The table below lists the defect formation energy and outward shift of the neighbours of 14 point defects in crystals that contain platinum, which I calculated with SevenNet-l3i5 in SevenNet.

| crystal | crystal structure | defect | defect formation energy (eV) | mean outward shift of neighbours (Å) |
|---|---|---|---|---|
| HgPt10Si2Pb | Pmmm | Si vacancy, cell of 27 atoms | 3.750 | -0.05 |
| Al2NiCuPt | P3m1 | Al vacancy (next to 3 Al, 3 Cu, 2 Ni and 3 Pt), cell of 29 atoms | 3.161 | -0.01 |
| HfPtSi | Pnma | Si-on-Hf antisite, cell of 24 atoms | 2.991 | 0.01 |
| ZnPt3O6 | Cmmm | O vacancy (4-fold site), cell of 29 atoms | 2.434 | 0.00 |
| PtSi4 | P4/nbm | Si-on-Pt antisite, cell of 40 atoms | 2.133 | 0.17 |
| PdPtSi | Amm2 | Pd-on-Si antisite (next to 4 Pd and 5 Pt), cell of 36 atoms | 1.787 | 0.12 |
| PtOsO4 | Cmmm | Pt vacancy, cell of 23 atoms | 1.137 | 0.14 |
| MnNi9Pt2 | Cmmm | Ni vacancy (site 1 of 4), cell of 23 atoms | 1.104 | -0.02 |
| Ti4PdPt3Ge4 | P-43m | Pd-on-Ge antisite, cell of 24 atoms | 0.960 | 0.09 |
| TiPt | Pmma | Pt vacancy, cell of 31 atoms | 0.807 | -0.03 |
| PdPt | P4/mmm | Pd vacancy, cell of 31 atoms | 0.797 | -0.03 |
| Nb2PtIrMo4 | Pm | Mo-on-Nb antisite (site 2 of 2), cell of 32 atoms | 0.648 | -0.01 |
| NiPt3 | Cu3Au type | Ni-on-Pt antisite, cell of 32 atoms | 0.394 | -0.03 |
| TiPt7Si8 | Pm | Ti-on-Pt antisite (site 3 of 7), cell of 32 atoms | 0.188 | 0.02 |

Across these crystals, knowing the outward shift of the neighbours told little about the defect formation energy. The defect formation energy ranged from 0.188 eV for the Ti-on-Pt antisite in TiPt7Si8 up to 3.750 eV for the Si vacancy in HgPt10Si2Pb.